**Results for films that contain indium: ionisation energy, minimum direct gap and electron affinity**

The ionisation energy, minimum direct gap and electron affinity in the following table are calculated values. They were obtained with PBEsol+D3(BJ) in GPAW 26.7.0 for 13 films that contain indium. The structures used here come from an earlier relaxation with r2SCAN, not with the method of the present calculations.

| crystal | crystal structure | film | ionisation energy (eV) | minimum direct gap (eV) | electron affinity (eV) |
|---|---|---|---|---|---|
| InSb(110) | zinc blende | 13.8 Å | 4.56 | 0.467 | 4.090 |
| In2SbAs(11-20) | R3m | 8.9 Å | 4.76 | 0.713 | 4.051 |
| GaInSbP(11-20) | P3m1 | 6.3 Å | 4.96 | 0.705 | 4.650 |
| In3As2P(100) | I-4m2 | 8.5 Å | 4.99 | 0.908 | 4.085 |
| AlInSbP(11-20) | R3m | 6.4 Å | 5.04 | 0.511 | 4.606 |
| InBP2(11-20) | R3m | 3.6 Å | 5.22 | 1.183 | 4.059 |
| Al3GaIn2As3P3(010) | Cm | 6.1 Å | 5.29 | 0.597 | 4.754 |
| AlIn2P3(010) | Cc | 10.5 Å | 5.34 | 1.438 | 3.905 |
| InAs(11-20) | wurtzite | 4.3 Å | 5.35 | 1.775 | 3.578 |
| InP(11-20) | wurtzite | 8.4 Å | 5.40 | 1.466 | 3.948 |
| Al2InP3(11-20) | P3m1 | 4.0 Å | 5.79 | 2.270 | 3.600 |
| LiInSe2(010) | Pna2_1 | 8.4 Å | 6.02 | 1.887 | 4.129 |
| AlGaInN3(001) | P2_1 | 9.8 Å | 6.11 | 1.628 | 4.494 |

As a tendency, a crystal with a higher ionisation energy also has a larger minimum direct gap. AlInSbP(11-20) and In2SbAs(11-20) go against this tendency. The ionisation energy is 5.04 eV for AlInSbP(11-20) and 4.76 eV for In2SbAs(11-20), so it is higher for AlInSbP(11-20), but the minimum direct gap of AlInSbP(11-20) is smaller: 0.511 eV compared with 0.713 eV.